### Crystals that contain lithium, volume per atom and band gap

I ran PBEsol calculations in Quantum ESPRESSO on 16 crystals that contain lithium to get their volume per atom and band gap. The table gives the results. The mean atomic mass is determined by the formula and is not a computed result.

```
crystal    structure  mean atomic mass (u)  volume per atom (Å³)  band gap (eV)
Li4ICl3        Pm-3m                  32.6                 19.04           5.27
Li8ZrO6          R-3                  16.2                  8.82           4.98
LiAlO2        P4/mmm                  16.5                  7.47           4.03
RbLiI2        P4/mmm                  86.6                 39.62           3.17
RbNaLi2O2     Pmn2_1                  25.7                 15.68           1.66
Li2TaNbO6     P4/mmm                  38.4                 12.12           1.62
Li4SiPCN3       Amm2                  14.1                 16.20           1.41
LiAsCl6          R-3                  36.8                 22.18           1.13
LiAg3Cl4       Pm-3m                  59.0                 19.73           0.91
Li2Zn2AsP      P-4m2                  41.8                 15.99           0.82
Li2NiW2O8        P-1                  43.7                 10.14           0.74
LiTi2O4       spinel                  23.8                 10.42           0.00
Li4Zr3Ti        I4mm                  43.7                 20.27           0.00
LiMgPdSb       F-43m                  64.9                 16.95           0.00
Li2Br3          R-3c                  50.7                 22.22           0.00
LiMgIn2        F-43m                  65.2                 21.91           0.00
```

On the whole, the volume per atom is larger where the mean atomic mass is higher. An exception I find is Li2NiW2O8, whose mean atomic mass (43.7 u) is higher than that of Li4SiPCN3 (14.1 u) while its volume per atom (10.14 Å³) is smaller than that of Li4SiPCN3 (16.20 Å³). The 6 crystals that contain oxygen have a mean volume per atom of 10.78 Å³, the others one of 21.41 Å³. In this set the volume per atom is smallest for LiAlO2 (7.47 Å³) and largest for RbLiI2 (39.62 Å³).